Using CP2K 2026.2 with LDA, we computed work function and density of states near the Fermi level for 9 films that contain silicon. The values follow. The geometries come from an earlier r2SCAN relaxation.

| crystal | crystal structure | film | work function (eV) | DOS within 0.2 eV of the Fermi level (states/eV per atom) |
|---|---|---|---|---|
| NiSi(001) | Pnma | 11.0 Å | 4.53 | 0.375 |
| Si3C(11-20) | P3m1 | 5.1 Å | 5.27 | 0.508 |
| Ni3Si(311) | Cu3Au type | 5.2 Å | 4.81 | 0.891 |
| LaNiSi2(001) | Cmcm | 8.2 Å | 3.99 | 0.606 |
| Mo2SiC(100) | Pmn2_1 | 4.5 Å | 4.62 | 0.632 |
| YCu2Si2(100) | I4/mmm | 3.9 Å | 4.30 | 0.382 |
| CoNiSiGe(110) | Pmm2 | 4.4 Å | 4.99 | 0.956 |
| CrMoSi2(001) | P2_1 | 9.4 Å | 4.40 | 0.742 |
| CoSi2(111) | fluorite | 18.4 Å | 5.26 | 0.485 |

Across these crystals, the work function says little about the density of states near the Fermi level. With 5.27 eV, Si3C(11-20) tops the table in work function. At the bottom is LaNiSi2(001), with 3.99 eV.